# Niobium-doped crystals: change in volume per atom, distance to the site's neighbours, maximum gap near the Fermi level and substitution energy

The values in the table are not measured but calculated: change in volume per atom, distance to the site's neighbours, maximum gap near the Fermi level and substitution energy for 9 niobium-doped crystals, obtained with PBE in Quantum ESPRESSO.

\begin{tabular}{lrrrrrr}
\hline
crystal & crystal structure & defect & change in volume (\%) & mean distance to neighbours (Å) & max. gap near the Fermi level (eV) & substitution energy (eV) \\
\hline
WO3 & Im-3 & Nb-doped, cell of 32 atoms & 1.2 & 1.97 & 0.557 & -0.071 \\
TaNO & P2\_1/c & Nb-doped, cell of 24 atoms & 0.0 & 2.11 & 1.873 & 0.507 \\
LiTaO3 & R3c & Nb-doped, cell of 40 atoms & 0.0 & 2.01 & 3.637 & 0.663 \\
SrTiO3 & cubic perovskite & Nb-doped, cell of 40 atoms & 1.3 & 1.98 & 1.933 & 1.105 \\
TiO2 & P4\_2/mnm & Nb-doped, cell of 24 atoms & 1.8 & 2.00 & 1.990 & 1.261 \\
BaTiO3 & R3m & Nb-doped, cell of 35 atoms & -1.2 & 2.02 & 2.027 & 1.267 \\
TiGeO4 & Cmmm & Nb-doped, cell of 24 atoms & 1.9 & 2.00 & 1.245 & 1.270 \\
Li2HfWO6 & R3 & Nb-doped, cell of 40 atoms & -0.4 & 2.02 & 2.766 & 2.771 \\
HfGeO4 & I4\_1/a & Nb-doped, cell of 24 atoms & -0.9 & 2.19 & 2.770 & 3.599 \\
\hline
\end{tabular}

Here the distance to the site's neighbours and the change in volume per atom tend to move in opposite directions. Not every pair follows this. Although Nb-doped TiGeO4 has a larger distance to the site's neighbours than Nb-doped WO3 (2.00 Å against 1.97 Å), its change in volume per atom is larger (1.9 % against 1.2 %). The distance to the site's neighbours ranges from 1.97 Å for Nb-doped WO3 up to 2.19 Å for Nb-doped HfGeO4.

The defect energies assume that atoms are exchanged with the pure elements, and the defects carry no charge.